# Crystals that contain fluorine and their formation energy, band gap on the k-point mesh and maximum atomic spin moment

For this table we took 10 crystals that contain fluorine and ran PBE+U calculations in VASP to get their formation energy, band gap on the k-point mesh and maximum atomic spin moment. A gap below 0.1 eV counts as zero.

```
crystal     structure  formation energy (eV/atom)  gap on the k-point mesh (eV)  max. spin moment of an atom (μB)
NaMnAgF6       P4_2nm                      −2.433                          0.94                              3.15
Cs2MgNiF6      P4/mmm                      −3.009                          5.11                              1.84
Na2NiCuF6        P4mm                      −2.409                          0.00                              1.85
Rb2NaFeF6       Fm-3m                      −2.969                          4.12                              4.42
NaTi2VF11        C2/m                      −3.511                          0.58                              2.61
BaYNiF7          C2/c                      −3.690                          4.59                              1.84
Ni4Pb2O9F2       C2/m                      −1.030                          0.00                              1.49
SrFeCuF6        P-31c                      −2.861                          0.00                              4.01
Li2MnF5          C2/c                      −3.019                          2.38                              3.83
CaMnAgF6         C2/c                      −2.900                          0.78                              3.85
```

- Cs2MgNiF6 had a formation energy of −3.009 eV/atom and Li2MnF5 one of −3.019 eV/atom, nearly equal, yet the band gap on the k-point mesh of Cs2MgNiF6 was 5.11 eV and that of Li2MnF5 was 2.38 eV.
- Crystals whose formation energy was higher usually had a band gap on the k-point mesh that was smaller, with some exceptions.
- Take Rb2NaFeF6 and NaTi2VF11. Rb2NaFeF6 had a higher formation energy (−2.969 eV/atom vs. −3.511 eV/atom) but a larger band gap on the k-point mesh (4.12 eV vs. 0.58 eV), which went against the trend.